The table below lists the maximum atomic spin moment, density of states near the Fermi level, surface energy and work function of 10 films with (110) faces, calculated with PBE in VASP.

```
crystal,crystal structure,film,max. spin moment of an atom (μB),DOS within 0.2 eV of the Fermi level (states/eV per atom),surface energy (J/m²),work function (eV)
Ta2CoMo(110),Heusler,4.5 Å,0.0,1.32,2.4,4.359
Fe2CoNiB2(110),Fmm2,7.2 Å,2.7,0.80,2.4,4.471
MnFeNi2(110),Pmmm,6.3 Å,3.7,0.89,1.9,4.586
MnCoPd2(110),Pmmm,8.9 Å,4.0,1.00,1.4,4.690
MnCo2Ni(110),Pmm2,4.1 Å,3.6,1.23,1.9,4.697
LiCoO2(110),P4/mmm,6.3 Å,2.3,0.53,0.3,4.722
Fe2CoAu(110),Pmmm,8.7 Å,2.8,0.97,1.5,4.820
CrAu4(110),I4/m,9.3 Å,3.6,0.46,1.0,5.020
NaCr2S4(110),P2/m,9.0 Å,2.8,0.55,0.4,5.030
Co2NiIr(110),Pmmm,6.3 Å,1.8,1.44,2.0,5.132
```

For the 4 crystals that contain nickel, the average surface energy is 2.0 J/m². For all the others it is 1.2 J/m². Looking down the columns, the crystals with the higher density of states near the Fermi level usually also have the higher surface energy. This does not hold for MnCoPd2(110) and Fe2CoNiB2(110). Although MnCoPd2(110) has a higher density of states near the Fermi level, 1.00 states/eV per atom against 0.80 states/eV per atom, its surface energy of 1.4 J/m² is lower than the 2.4 J/m² of Fe2CoNiB2(110).